# Calculated effective electron mass, minimum direct gap and effective hole mass for crystals of two elements

The table below lists the effective electron mass, minimum direct gap and effective hole mass of 10 crystals of two elements, calculated with r2SCAN+rVV10 in VASP 6.6.1. The crystal structures had been relaxed beforehand with PBE+D3(BJ), a different method from the one used here. No calculation is needed for the mean atomic mass, which is fixed by the formula of each crystal.

| crystal | structure | mean atomic mass (u) | electron mass (mₑ) | minimum direct gap (eV) | hole mass (mₑ) |
|---|---|---|---|---|---|
| Ta2Se5 | Pmmn | 108.11 | 0.549 | 1.1 | 0.9 |
| Sc2Se3 | R-3m | 65.37 | 0.549 | 2.1 | 0.7 |
| MoS2 | P6_3/mmc | 53.36 | 0.564 | 1.8 | 0.7 |
| MoS2 | R3m | 53.36 | 0.599 | 1.9 | 0.6 |
| WS2 | R3m | 82.65 | 0.522 | 2.1 | 0.6 |
| AuI | P4_2/ncm | 161.94 | 0.523 | 1.9 | 0.5 |
| GaS | P6_3mc | 50.89 | 0.483 | 2.1 | 0.4 |
| HfSe2 | CdI2 type | 112.14 | 0.444 | 1.7 | 0.4 |
| BiI | C2/m | 167.94 | 0.174 | 0.8 | 0.3 |
| Tl2O | R-3m | 141.59 | 0.177 | 0.7 | 0.2 |

The largest effective hole mass in the table is found for Ta2Se5 (0.9 mₑ), and the smallest effective hole mass for Tl2O (0.2 mₑ). Effective hole mass and effective electron mass follow each other loosely: the crystals with a larger effective hole mass are mostly those with a larger effective electron mass. An exception is found for Ta2Se5 and MoS2 (R3m): Ta2Se5 has the larger effective hole mass of the two (0.9 mₑ against 0.6 mₑ), yet its effective electron mass is smaller (0.549 mₑ against 0.599 mₑ).